# Calculated minimum direct gap, mean nearest-neighbour distance and electron affinity of films with (10-10) faces

For 11 films with (10-10) faces, the minimum direct gap, mean nearest-neighbour distance and electron affinity have been calculated with PBEsol, using Quantum ESPRESSO. The results are collected in the table below.

| crystal | crystal structure | film | minimum direct gap (eV) | mean nearest-neighbour distance (Å) | electron affinity (eV) |
|---|---|---|---|---|---|
| AlN(10-10) | wurtzite | 13.5 Å | 2.828 | 1.8514 | 3.0 |
| MgO(10-10) | wurtzite | 5.7 Å | 3.097 | 1.8974 | 2.6 |
| AlIn3N4(10-10) | – | 12 Å, Al at the surface | 0.472 | 2.0161 | 4.8 |
| Sc2GaN3(10-10) | P-3m1 | 10.8 Å | 1.289 | 2.0466 | 3.3 |
| LaScO3(10-10) | P6_3/mmc | 12.9 Å | 3.100 | 2.1040 | 2.4 |
| ZnS(10-10) | wurtzite | 16.4 Å | 2.207 | 2.2855 | 3.8 |
| AlP(10-10) | wurtzite | 16.7 Å | 1.814 | 2.3394 | 4.0 |
| ZnSe(10-10) | wurtzite | 3.5 Å | 2.285 | 2.3670 | 3.4 |
| NaS(10-10) | P-62m | 11.0 Å | 1.060 | 2.4509 | 3.5 |
| Cd3TeSe2(10-10) | – | 11 Å, Te at the surface | 0.716 | 2.6399 | 4.3 |
| CdTe(10-10) | wurtzite | 4.0 Å | 1.751 | 2.7547 | 3.6 |

The electron affinity ranges from 2.4 eV for LaScO3(10-10) to 4.8 eV for AlIn3N4(10-10). Crystals with a larger electron affinity tend to have a smaller minimum direct gap, although the relation is not strict. One departure from the trend concerns ZnS(10-10) and Sc2GaN3(10-10). With an electron affinity of 3.8 eV, ZnS(10-10) lies above Sc2GaN3(10-10) at 3.3 eV, but its minimum direct gap, 2.207 eV, is larger than that of Sc2GaN3(10-10), 1.289 eV.